## Band gap, transverse speed of sound and longitudinal speed of sound for a set of crystals that contain germanium

Listed below are the band gap, transverse speed of sound and longitudinal speed of sound of 7 crystals that contain germanium, as calculated in VASP 6.6.1 with r2SCAN.

```
crystal	structure	band gap (eV)	transverse speed of sound (km/s)	longitudinal speed of sound (km/s)
Pt3Ge	Cu3Au type	0.000	1.7	4.1
Cd2GeO4	I-42d	1.601	1.7	4.2
Mg2Ge	P4/nmm	0.000	3.2	5.5
Mg2Ge	antifluorite	0.431	4.0	6.3
Be2SiGeAs3P	P1	0.896	3.9	6.4
Si6GeSn	Cm	0.601	4.2	7.0
Si2GeO6	Cm	5.018	5.4	9.4
```

The longitudinal speed of sound and the transverse speed of sound tend to increase together: crystals with a higher longitudinal speed of sound mostly show a higher transverse speed of sound. The tendency does not hold for Be2SiGeAs3P and Mg2Ge (antifluorite). The longitudinal speed of sound is 6.4 km/s for Be2SiGeAs3P and 6.3 km/s for Mg2Ge (antifluorite), but the transverse speed of sound of Be2SiGeAs3P, 3.9 km/s, is lower than the 4.0 km/s of Mg2Ge (antifluorite). The longitudinal speed of sound ranges from 4.1 km/s for Pt3Ge to 9.4 km/s for Si2GeO6.